This table collects MACE-MPA-0+D3(BJ) results for the maximum shift of a host atom and outward shift of the neighbours of 10 point defects in crystals that contain oxygen. I performed the calculations with MACE.

| crystal | crystal structure | defect | max. shift of a host atom (Å) | mean outward shift of neighbours (Å) |
|---|---|---|---|---|
| Ba2TaAlO6 | Fm-3m | Ba vacancy, cell of 39 atoms | 0.108 | 0.03 |
| Al2O3 | C2/m | Al vacancy (4-fold site), cell of 29 atoms | 0.157 | 0.09 |
| Ba3CaNb2O9 | P-3m1 | Nb vacancy, cell of 29 atoms | 0.209 | 0.09 |
| Hf3SnO8 | P3m1 | Sn-on-Hf antisite (site 3 of 3), cell of 36 atoms | 0.094 | 0.00 |
| HfGeO4 | I4_1/a | O vacancy, cell of 23 atoms | 0.312 | -0.31 |
| Hg2GeO4 | Fddd | Hg-on-Ge antisite, cell of 28 atoms | 0.516 | 0.42 |
| Rb3CuO2 | P2_1/c | O vacancy (6-fold site), cell of 23 atoms | 0.198 | -0.17 |
| TiO2 | P4_2/mnm | O vacancy, cell of 23 atoms | 0.360 | 0.29 |
| Cs3ScV2O8 | P-3m1 | O vacancy (4-fold site), cell of 27 atoms | 0.809 | 0.34 |
| LiMnRhO4 | Imma | Mn vacancy, cell of 27 atoms | 0.283 | 0.21 |

- In general, the maximum shift of a host atom is larger where the outward shift of the neighbours is larger, although the trend is not strict.
- Compare the Al vacancy in Al2O3 and the O vacancy in HfGeO4. The outward shift of the neighbours of the Al vacancy in Al2O3 is larger (0.09 Å against -0.31 Å), but its maximum shift of a host atom is smaller (0.157 Å against 0.312 Å), contrary to the tendency.
- At the upper end of the outward shift of the neighbours values lies the Hg-on-Ge antisite in Hg2GeO4 with 0.42 Å. At the lower end lies the O vacancy in HfGeO4 with -0.31 Å.